### Distance to the site's neighbours and change in volume per atom for a set of point defects in crystals that contain arsenic

The table lists the distance to the site's neighbours and change in volume per atom of 12 point defects in crystals that contain arsenic, calculated with PBE in Quantum ESPRESSO 7.5.

| crystal | crystal structure | defect | mean distance to neighbours (Å) | change in volume (%) |
|---|---|---|---|---|
| Ga4SbAs3 | R3m | 25% Sn | 2.840 | 8.34 |
| GaIn2As2P | P3m1 | Pb-doped, cell of 24 atoms | 2.733 | 1.89 |
| In2SbAs | R3m | 12.5% Se | 2.838 | 1.20 |
| LaPd2As2 | I4/mmm | Au-doped, cell of 25 atoms | 2.661 | 1.05 |
| Ga4AsPN2 | P3m1 | 6.25% Cd | 2.311 | 1.01 |
| InAs | zinc blende | 6.25% Ge | 2.640 | 0.11 |
| CaMnBiAs | I4/mmm | Ni-doped, +3% biaxial strain in the (001) plane, cell of 40 atoms | 2.518 | −0.62 |
| In3SbAsP | Cm | 16.7% S | 2.735 | −0.77 |
| ScAlAs2 | R-3m | 12.5% S | 2.732 | −1.02 |
| FeAs2 | Pnnm | 6.25% P | 2.336 | −1.04 |
| GaAs | wurtzite | 25% Fe | 2.432 | −2.73 |
| Ga3In3As5P | P3m1 | 20% C | 2.287 | −8.60 |

Where the distance to the site's neighbours is larger, the change in volume per atom tends to be larger too. Compare ScAlAs2 with 12.5% S and Ga4AsPN2 with 6.25% Cd: the distance to the site's neighbours is 2.732 Å against 2.311 Å, so larger for ScAlAs2 with 12.5% S, but the change in volume per atom of ScAlAs2 with 12.5% S, −1.02 %, is smaller than the 1.01 % of Ga4AsPN2 with 6.25% Cd.

The distance to the site's neighbours is largest for Ga4SbAs3 with 25% Sn, at 2.840 Å, and smallest for Ga3In3As5P with 20% C, at 2.287 Å. Averaged over the 3 crystals that contain antimony, the distance to the site's neighbours is 2.804 Å, against 2.517 Å for the remainder. Ga4SbAs3 with 25% Sn and In2SbAs with 12.5% Se almost match in distance to the site's neighbours (2.840 Å against 2.838 Å). Their changes in volume per atom, 8.34 % and 1.20 %, do not.